Films that contain magnesium: electron affinity, band gap, surface energy and mean nearest-neighbour distance

I calculated the electron affinity, band gap, surface energy and mean nearest-neighbour distance of 10 films that contain magnesium with r2SCAN+D3(BJ)-ATM, using the unnamed code, and collected the results in the table below.

```
crystal          crystal structure    film  electron affinity (eV)  band gap (eV)  surface energy (J/m²)  mean nearest-neighbour distance (Å)
Mg2ZnCd2S5(100)               Imm2   4.0 Å                     3.3            3.0                   0.57                                 2.35
Mg3Cd2O5(010)                 Immm   8.9 Å                     3.0            2.2                   0.98                                 2.15
Mg3Zn2O5(110)               I4/mmm   4.2 Å                     2.4            2.7                   1.14                                 2.10
Mg4VO5(001)                   I4/m   4.2 Å                     1.6            0.3                   1.32                                 2.08
MgZnO2(11-20)                 R-3m   4.5 Å                     4.1            0.5                   2.41                                 2.04
Li2MgZrO4(100)               I-4m2   6.3 Å                     1.9            3.4                   1.25                                 2.04
Mg4Zn3O7(001)                 C2/m  13.4 Å                     3.3            2.2                   1.69                                 2.04
MgSnO3(11-20)                  R-3   5.3 Å                     4.5            2.6                   1.69                                 1.99
MgZn2O3(11-20)                P3m1   6.5 Å                     3.5            2.3                   1.40                                 1.90
MgGeN2(100)                 Pna2_1  13.8 Å                     3.2            1.8                   2.02                                 1.87
```

On the whole, a higher surface energy goes with a smaller mean nearest-neighbour distance in this table. MgZnO2(11-20) has a higher surface energy than MgZn2O3(11-20) (2.41 J/m² against 1.40 J/m²), yet its mean nearest-neighbour distance is larger (2.04 Å against 1.90 Å). I find the largest mean nearest-neighbour distance for Mg2ZnCd2S5(100) (2.35 Å) and the smallest mean nearest-neighbour distance for MgGeN2(100) (1.87 Å).